### Computed mean nearest-neighbour distance, density and formation energy for crystals of space group Pnma

The table below lists the mean nearest-neighbour distance, density and formation energy of 11 crystals of space group Pnma, calculated with PET-MAD-S 1.6+D3(BJ) in UPET.

```
crystal  mean nearest-neighbour distance (Å)  density (g/cm³)  formation energy (eV/atom)
Sb2Te3                                 2.872            6.204                       −0.11
Sb2Se3                                 2.649            5.726                       −0.29
Sb2S3                                  2.512            4.603                       −0.39
SbSeI                                  2.794            5.679                       −0.48
SbSI                                   2.689            5.185                       −0.54
BiSCl                                  2.705            5.942                       −0.88
TiPtSi                                 2.452           10.321                       −1.10
Sr2ZnS3                                2.548            4.023                       −2.05
Ba2ZnS3                                2.613            4.589                       −2.08
CaF2                                   2.305            3.558                       −4.28
SrF2                                   2.457            4.768                       −4.29
```

Crystals with a larger mean nearest-neighbour distance tend to have a higher formation energy as well, although the relation is not strict. BiSCl departs from this tendency: its mean nearest-neighbour distance is larger than that of Sb2S3 (2.705 Å against 2.512 Å), yet its formation energy is lower (−0.88 eV/atom against −0.39 eV/atom). The mean nearest-neighbour distance increases monotonically along Sb2S3 2.512 Å, Sb2Se3 2.649 Å, Sb2Te3 2.872 Å, a series in which one element descends a group of the periodic table. With values of 2.452 Å and 2.457 Å, TiPtSi and SrF2 are nearly alike in mean nearest-neighbour distance, whereas their formation energy of −1.10 eV/atom and −4.29 eV/atom sets them clearly apart.